I calculated the mean nearest-neighbour distance and formation energy of 11 crystals that contain aluminium with PBEsol, running VASP, and set out the values in the table below.

| crystal | mean nearest-neighbour distance (Å) | formation energy (eV/atom) |
|---|---|---|
| AlNiBi2O6 (R3) | 2.001 | −1.575 |
| YScAlInN4 (P2/m) | 2.196 | −1.192 |
| Al6PN5 (P3m1) | 1.932 | −1.190 |
| Y2AlGaN4 (P2/m) | 2.210 | −1.172 |
| Ti4Al2PC (P-3m1) | 2.384 | −0.705 |
| Al3As2P (Cm) | 2.406 | −0.476 |
| BeAl2SiAs4 (I-42m) | 2.334 | −0.291 |
| AlGa3SbAs3 (Pm) | 2.478 | −0.268 |
| Al5CuAg4 (P-6m2) | 2.703 | −0.086 |
| Al7Cu (Pmmm) | 2.737 | −0.021 |
| MgAl (R-3m) | 2.989 | 0.030 |

I find that formation energy and mean nearest-neighbour distance tend to rise together: where the formation energy is higher, the mean nearest-neighbour distance is usually larger as well. A counterexample: Al6PN5 (formation energy −1.190 eV/atom, mean nearest-neighbour distance 1.932 Å) and AlNiBi2O6 (formation energy −1.575 eV/atom, mean nearest-neighbour distance 2.001 Å). The formation energy of Al6PN5 is higher, yet its mean nearest-neighbour distance is smaller. Of the crystals in the table, MgAl has the largest mean nearest-neighbour distance, 2.989 Å, and Al6PN5 the smallest, 1.932 Å.